# Band gaps of crystals of space group P-4m2

The table lists the band gaps of 11 crystals of space group P-4m2, calculated with r2SCAN+rVV10 in VASP. Prior to these calculations, all structures were relaxed with PBEsol. The mean atomic mass is included for reference. It is derived from the formula rather than from the calculations.

```
crystal        mean atomic mass (u)  band gap (eV)
Lu2TaNbSi4O16                  41.3            3.3
ZrTiS4                         44.6            0.5
MnFeNi3Pt3                    109.0            0.0
Ca2Sn3Pb3                     132.2            0.0
HfAlTlP2                       94.4            0.0
HfSnO4                         60.2            2.5
ZrTiO4                         33.8            2.8
Ti2Ni2SiGe                     52.3            0.8
Ca2FeMoSi2                     48.0            0.0
MnCoNi3Pd3                     76.2            0.0
ZrTiSe4                        75.8            0.2
```

A larger band gap is, for most entries, accompanied by a lower mean atomic mass. This does not apply to every pair. ZrTiSe4 has a larger band gap than Ca2FeMoSi2 (0.2 eV and 0.0 eV) and nevertheless a higher mean atomic mass (75.8 u and 48.0 u). Averaged over the 3 crystals that contain oxygen, the band gap is 2.9 eV. For the remaining crystals the mean is 0.2 eV. The band gap decreases steadily along the series ZrTiO4 2.8 eV, ZrTiS4 0.5 eV, ZrTiSe4 0.2 eV, which descends one group of the periodic table.